Listed below are 10 point defects in crystals that contain silver together with their change in volume per atom and density of states near the Fermi level. All values were obtained from PBE calculations performed in VASP.

```
crystal,crystal structure,defect,change in volume (%),DOS within 0.4 eV of the Fermi level (states/eV per atom)
CsAgF3,I4/mcm,16.7% Cl,14.5,0.171
Ag,C2/m,6.25% Pt,-1.2,0.284
AgAu,R-3m,12.5% Cd,0.8,0.301
LiInAg2,Heusler,"Lu-doped, cell of 32 atoms",2.8,0.340
Ag3Sb,Pmm2,16.7% Cd,3.6,0.341
Ba2LaAg3O7,Pmmm,7.14% N,0.1,0.347
Zn5Ni4Ag,P4/mmm,12.5% Fe,0.5,0.469
AgO,P4_2/mmc,"N-doped, cell of 32 atoms",-0.6,0.482
NaAg2,cubic Laves,"Ti-doped, cell of 24 atoms",-1.8,0.507
AgPt,WC type,12.5% Ni,-1.6,0.579
```

Within the table, the change in volume per atom is largest for CsAgF3 with 16.7% Cl, at 14.5 %, and smallest for Ti-doped NaAg2, at -1.8 %. Crystals with a larger change in volume per atom tend to have a lower density of states near the Fermi level, although the relation is not strict. One case that departs from this is Ag3Sb with 16.7% Cd, whose change in volume per atom of 3.6 % exceeds the -1.2 % of Ag with 6.25% Pt, while its density of states near the Fermi level of 0.341 states/eV per atom is higher than the 0.284 states/eV per atom of Ag with 6.25% Pt.